### Calculated band gaps of crystals of space group I4/mcm

Using VASP 6.6.1 at the G0W0@PBE level, we calculated the band gaps of 9 crystals of space group I4/mcm. The results are tabulated below. Before these calculations, all structures had been relaxed with PBE. The calculations do not produce the mean atomic mass, which is determined by the formula of each crystal.

```
crystal  mean atomic mass (u)  band gap (eV)
GaTlTe2                 132.3            1.1
NaInTe2                  98.3            1.3
LiInTe2                  94.2            1.1
SrSnO3                   50.9            3.0
LaAlO3                   42.8            4.8
AlInO3                   38.0            1.6
SrTiO3                   36.7            3.4
YAlO3                    32.8            5.5
KHF2                     19.5           11.0
```

The mean band gap is 1.2 eV among the 3 crystals that contain tellurium and 4.9 eV among the rest. Sorting the table by mean atomic mass shows the band gap generally decreasing, with some exceptions. The tendency does not hold for NaInTe2 and LiInTe2. The mean atomic mass is 98.3 u for NaInTe2 and 94.2 u for LiInTe2, while the band gap is 1.3 eV and 1.1 eV respectively, so the band gap of NaInTe2 is larger.